**Maximum gap near the Fermi level, change in volume per atom and distance to the site's neighbours in a set of point defects in crystals that contain indium**

This table collects calculated maximum gap near the Fermi level, change in volume per atom and distance to the site's neighbours for 8 point defects in crystals that contain indium, obtained with PBE in the unnamed plane-wave code.

| crystal | crystal structure | defect | max. gap near the Fermi level (eV) | change in volume (%) | mean distance to neighbours (Å) |
|---|---|---|---|---|---|
| KIn2AgS4 | I-4 | 25% Cl | 0.220 | -5.12 | 2.96 |
| Ga4In3As2P5 | Cm | Se-doped, cell of 28 atoms | 0.336 | 1.48 | 2.64 |
| Sc2InN3 | Immm | 10% Zr | 1.115 | 0.52 | 2.26 |
| AlGaInN3 | Cm | Zn-doped, cell of 24 atoms | 1.051 | -2.44 | 2.03 |
| Al2Ga3InN6 | Cm | O-doped, cell of 36 atoms | 1.452 | 0.95 | 2.02 |
| ZnAlInSe4 | I-4 | N-doped, cell of 35 atoms | 1.269 | -2.46 | 2.00 |
| In2O3 | R-3c | Si-doped, cell of 30 atoms | 0.812 | -2.62 | 1.88 |
| Ga3InO6 | Cm | 8.33% Si | 1.618 | 0.40 | 1.67 |

- As a tendency, the maximum gap near the Fermi level decreases as the distance to the site's neighbours increases, so crystals with a larger distance to the site's neighbours mostly show a smaller maximum gap near the Fermi level.
- Sc2InN3 with 10% Zr goes against this tendency: its distance to the site's neighbours is larger than that of Si-doped In2O3 (2.26 Å against 1.88 Å), yet its maximum gap near the Fermi level is larger (1.115 eV against 0.812 eV).
- The largest distance to the site's neighbours belongs to KIn2AgS4 with 25% Cl, at 2.96 Å, while Ga3InO6 with 8.33% Si has the smallest, at 1.67 Å.